Collected below are the band gaps of 13 crystals of three elements, obtained from PBEsol0 calculations carried out with VASP. The crystal structures had been relaxed beforehand with PBEsol. Unlike the other columns, the mean atomic mass requires no calculation, since it is fixed by the formula.

```json
[
  {"crystal": "SbSI (P2_1/m)", "mean atomic mass (u)": 94, "band gap (eV)": 2.50},
  {"crystal": "ScNbO4 (P2/c)", "mean atomic mass (u)": 34, "band gap (eV)": 5.80},
  {"crystal": "GaCuSe2 (I-42d)", "mean atomic mass (u)": 73, "band gap (eV)": 1.90},
  {"crystal": "Zn2TeSe (P3m1)", "mean atomic mass (u)": 84, "band gap (eV)": 2.12},
  {"crystal": "CuRhO2 (R-3m)", "mean atomic mass (u)": 50, "band gap (eV)": 3.02},
  {"crystal": "ScPtSb (half-Heusler)", "mean atomic mass (u)": 121, "band gap (eV)": 1.70},
  {"crystal": "LiCoSe2 (R-3m)", "mean atomic mass (u)": 56, "band gap (eV)": 1.89},
  {"crystal": "ScGa3O6 (R3)", "mean atomic mass (u)": 35, "band gap (eV)": 5.77},
  {"crystal": "GaInSb2 (P-4m2)", "mean atomic mass (u)": 107, "band gap (eV)": 1.08},
  {"crystal": "PbZrO3 (P4mm)", "mean atomic mass (u)": 69, "band gap (eV)": 3.82},
  {"crystal": "BaTiO3 (P4mm)", "mean atomic mass (u)": 47, "band gap (eV)": 4.00},
  {"crystal": "BaPbO3 (I4/mcm)", "mean atomic mass (u)": 79, "band gap (eV)": 1.10},
  {"crystal": "SnPbO3 (P4mm)", "mean atomic mass (u)": 75, "band gap (eV)": 3.42}
]
```

At the upper end of the band gap values stands ScNbO4 with 5.80 eV. The lower end is held by GaInSb2, with 1.08 eV. Where the band gap is larger, the mean atomic mass is usually lower. Counter to this trend, the band gap of SbSI (2.50 eV) is larger than that of LiCoSe2 (1.89 eV), and yet the mean atomic mass of SbSI (94 u) is higher than that of LiCoSe2 (56 u). Another departure concerns PbZrO3, whose band gap of 3.82 eV is larger than the 3.02 eV of CuRhO2. Even so, the mean atomic mass of PbZrO3 (69 u) is higher than that of CuRhO2 (50 u). Of the crystals listed, 7 contain oxygen. Their mean band gap is 3.85 eV, against 1.86 eV for the remainder.